# Calculated minimum direct gaps for crystals that contain indium

Calculations with LAK in VASP gave minimum direct gaps for 11 crystals that contain indium, as tabulated below. All structures had been relaxed with r2SCAN before these calculations. The mean atomic mass column is derived from the formula and was not calculated.

| crystal | minimum direct gap (eV) | mean atomic mass (u) |
|---|---|---|
| Sc3AlInN5 (R3m) | 2.276 | 34.7 |
| Ga5InN6 (P3m1) | 1.500 | 45.6 |
| YSc2In2N5 (R3m) | 1.764 | 47.8 |
| K2InAuCl6 (Fm-3m) | 0.333 | 60.3 |
| Al3In2As4P (Imm2) | 2.019 | 64.1 |
| In2AsP (R3m) | 0.923 | 83.9 |
| In6As5P (Pm) | 0.684 | 91.2 |
| In3SbAsP (Imm2) | 0.462 | 95.4 |
| InAlSb2 (R3m) | 1.052 | 96.3 |
| In2TeS (Fmmm) | 0.363 | 97.3 |
| GaIn6Sb7 (R3) | 0.309 | 115.1 |

The largest minimum direct gap in the table belongs to Sc3AlInN5 at 2.276 eV, the smallest to GaIn6Sb7 at 0.309 eV. In most pairs of crystals, the one with the higher mean atomic mass has the smaller minimum direct gap.

InAlSb2 and K2InAuCl6 do not fit this pattern. Mean atomic mass is higher for InAlSb2 (96.3 u against 60.3 u), while its minimum direct gap is larger (1.052 eV against 0.333 eV). Mean minimum direct gap is 1.847 eV for the 3 crystals that contain nitrogen and 0.768 eV for the rest.